# Minimum direct gap, effective hole mass and effective electron mass across a set of crystals of four elements

For 11 crystals of four elements, the minimum direct gap, effective hole mass and effective electron mass were calculated with r2SCAN+D4 using VASP, and the results are collected in the following table. Before these calculations, the structures were relaxed with a different method, PBEsol. The mean atomic mass listed in the table is obtained from the formula, not from the calculations.

| crystal | structure | minimum direct gap (eV) | mean atomic mass (u) | hole mass (mₑ) | electron mass (mₑ) |
|---|---|---|---|---|---|
| AlGaIn2O6 | R3 | 3.0 | 42.2 | 1.886 | 0.257 |
| Li6HS2I | C2 | 4.3 | 23.4 | 1.181 | 0.465 |
| LiBePS4 | I-4 | 3.3 | 25.0 | 1.164 | 1.225 |
| Cs2IBrO6 | Cm | 3.5 | 56.9 | 1.127 | 0.646 |
| NaSbSeO | R3m | 2.0 | 59.9 | 1.111 | 0.327 |
| Mg2ZnCdO4 | P4mm | 2.8 | 36.3 | 0.677 | 0.283 |
| AlGa2BN4 | P-42m | 3.4 | 29.2 | 0.612 | 0.290 |
| CaZnCd2O4 | Amm2 | 1.0 | 49.3 | 0.579 | 0.196 |
| Zn2Cd3Se2S3 | Cm | 1.6 | 72.2 | 0.345 | 0.143 |
| Al2Ga2AsP3 | Pm | 1.7 | 45.2 | 0.329 | 0.303 |
| Al2GaInSb4 | Pmm2 | 1.0 | 90.7 | 0.133 | 0.139 |

Sorting the crystals by minimum direct gap reveals a general tendency for the effective electron mass to be larger where the minimum direct gap is larger. The trend does not hold for every pair. For AlGaIn2O6 the minimum direct gap is 3.0 eV, larger than the 1.7 eV of Al2Ga2AsP3, but the effective electron mass of AlGaIn2O6 is 0.257 mₑ, which is smaller than the 0.303 mₑ found for Al2Ga2AsP3. For the 3 crystals that contain sulfur, the effective electron mass averages 0.611 mₑ. The remaining entries average 0.305 mₑ. Among all entries, the largest effective electron mass is found for LiBePS4 and the smallest effective electron mass for Al2GaInSb4, with values of 1.225 mₑ and 0.139 mₑ respectively.

Calculations of this kind do not show whether all of these crystals can actually be made, and some of them exist only on paper.